## Calculated ionisation energy, electron affinity and minimum direct gap for single layers

The table below lists ionisation energy, electron affinity and minimum direct gap for 17 single layers, all calculated with PBE in GPAW 26.7.0. For the structures themselves, a prior relaxation with PBEsol was used.

| crystal | ionisation energy (eV) | electron affinity (eV) | minimum direct gap (eV) |
|---|---|---|---|
| SnO | 5.26 | 2.2 | 3.291 |
| InClO | 7.66 | 4.8 | 3.038 |
| MgHgCl4 | 7.55 | 4.6 | 2.991 |
| TiGeO3 | 5.69 | 3.9 | 2.084 |
| InS | 6.26 | 4.3 | 2.054 |
| GaIn2Se3 | 5.89 | 4.2 | 1.846 |
| InSe | 5.75 | 4.0 | 1.781 |
| WMoSe2S2 | 5.46 | 3.7 | 1.746 |
| GaIn5Te6 | 5.39 | 3.8 | 1.708 |
| TaHgSeS2 | 6.05 | 4.4 | 1.691 |
| PtSeS | 5.86 | 4.4 | 1.676 |
| GaIn2Te3 | 5.37 | 3.7 | 1.647 |
| AlGaP2S6 | 5.13 | 3.7 | 1.466 |
| NbHgSeS2 | 5.97 | 4.6 | 1.384 |
| In2Se3 | 5.38 | 4.1 | 1.357 |
| Zr4Se7S | 6.37 | 5.5 | 0.975 |
| Zr2Hf2Se5S3 | 5.68 | 5.1 | 0.566 |

There is a tendency for ionisation energy and electron affinity to rise together: where the ionisation energy is higher, the electron affinity is usually larger too. InS goes against this: its ionisation energy is higher than that of Zr2Hf2Se5S3 (6.26 eV against 5.68 eV), yet its electron affinity is smaller, 4.3 eV against 5.1 eV.

Averaged over the 3 crystals that contain mercury, the ionisation energy is 6.52 eV, compared with 5.80 eV for the rest. The highest ionisation energy in the table belongs to InClO at 7.66 eV, and the lowest to AlGaP2S6 at 5.13 eV.